For 8 films that contain lead, the electron affinity and band gap have been calculated with r2SCAN, using the unnamed code. The results are collected in the table below. Structural relaxation had been carried out in advance with PBEsol, and the resulting geometries were used as given.

```
crystal           crystal structure    film  electron affinity (eV)  band gap (eV)
Sn2Pb3Te4Se(100)               I4mm   8.9 Å                    3.98            0.6
SiGe2Pb(11-20)                 P3m1   8.3 Å                    4.45            0.4
Na2PbO2(010)             P2_12_12_1  10.1 Å                    1.61            2.5
WPbS4(001)                   I4_1/a   7.8 Å                    5.12            1.1
Pb4TeSe2S(110)                 P4mm  12.3 Å                    3.49            1.0
Pb5TeSeS3(11-20)                R3m   8.6 Å                    3.36            1.4
Pb3TeSeS(11-20)                P3m1   8.7 Å                    3.52            1.4
Pb2SeS(10-10)                  R-3m   6.1 Å                    4.15            0.2
```

Among all entries, the band gap is largest for Na2PbO2(010), with 2.5 eV, and smallest for Pb2SeS(10-10), with 0.2 eV. Where the electron affinity is larger, the band gap is usually smaller. One departure from the trend concerns WPbS4(001) and Sn2Pb3Te4Se(100). With an electron affinity of 5.12 eV, WPbS4(001) lies above Sn2Pb3Te4Se(100) at 3.98 eV, but its band gap, 1.1 eV, is larger than that of Sn2Pb3Te4Se(100), 0.6 eV.